A table of minimum direct gaps for crystals of three elements

For 8 crystals of three elements we calculated the minimum direct gaps with PBE, using ABINIT, and the results are collected in the table below. Each structure was first relaxed with PBEsol, and these calculations started from the result. The mean atomic mass listed in the table is taken from the formula rather than from the calculations.

```
crystal,structure,mean atomic mass (u),minimum direct gap (eV)
ZnSiN2,P3m1,30,0.773
BaAg2O2,I4_1/amd,77,1.884
MgZn2S3,R3m,42,2.435
AlAgO2,P6_3/mmc,42,2.687
Mg5SeS4,I-4m2,33,3.077
GaAl3N4,P-43m,26,3.450
SrWO4,I4_1/a,56,4.417
RbK5Br6,C2/m,63,4.478
```

Sorting the crystals by minimum direct gap gives no clear ordering of the mean atomic mass. The minimum direct gap is largest for RbK5Br6 (4.478 eV) and smallest for ZnSiN2 (0.773 eV).